**Results on mean nearest-neighbour distance and density for crystals of two elements**

For 7 crystals of two elements, mean nearest-neighbour distance and density were calculated with SIESTA at the vdW-DF-cx level, and the results are collected below.

| crystal | mean nearest-neighbour distance (Å) | density (g/cm³) |
|---|---|---|
| ScAl2 (cubic Laves) | 2.8283 | 3.036 |
| CuBr (zinc blende) | 2.4538 | 5.236 |
| BaO (P4/nmm) | 2.5873 | 6.428 |
| RuSe2 (Pa-3) | 2.4977 | 7.909 |
| NbNi3 (Pmmn) | 2.5091 | 9.305 |
| HfO2 (rutile) | 2.0830 | 9.321 |
| PtSe2 (P6_3/mmc) | 2.5899 | 9.360 |

No clear connection between mean nearest-neighbour distance and density appears in these results. Ranked by mean nearest-neighbour distance, ScAl2 stands at the top with 2.8283 Å and HfO2 at the bottom with 2.0830 Å.